**Calculated elastic constant C11 and mean nearest-neighbour distance for crystals of the Cu3Au type**

I ran rev-vdW-DF2 calculations in CP2K on 13 crystals of the Cu3Au type to get their elastic constant C11 and mean nearest-neighbour distance. The table gives the results.

| crystal | C11 (GPa) | mean nearest-neighbour distance (Å) |
|---|---|---|
| LaSn3 | 72.13 | 3.45 |
| LaIn3 | 86.68 | 3.38 |
| LuGa3 | 118.74 | 2.96 |
| Ag3Pt | 158.59 | 2.88 |
| Pd3Pb | 174.93 | 2.91 |
| YPd3 | 193.00 | 2.90 |
| Al3Rh | 201.38 | 2.74 |
| Pd3Sn | 204.74 | 2.86 |
| Cu3Pt | 211.85 | 2.64 |
| LuPd3 | 212.83 | 2.87 |
| ZrPd3 | 272.95 | 2.83 |
| TaPd3 | 296.71 | 2.79 |
| GaIr3 | 344.65 | 2.73 |

In this set the mean nearest-neighbour distance is smallest for Cu3Pt (2.64 Å) and largest for LaSn3 (3.45 Å). Crystals with a higher elastic constant C11 mostly have a smaller mean nearest-neighbour distance, though not without exceptions. LuPd3 does not fit this: its elastic constant C11 is higher than that of Al3Rh (212.83 GPa against 201.38 GPa), yet its mean nearest-neighbour distance is larger (2.87 Å against 2.74 Å). I see the same kind of exception for TaPd3 and Cu3Pt. With 296.71 GPa, TaPd3 has a higher elastic constant C11 than Cu3Pt with 211.85 GPa, but its mean nearest-neighbour distance of 2.79 Å is larger than the 2.64 Å of Cu3Pt.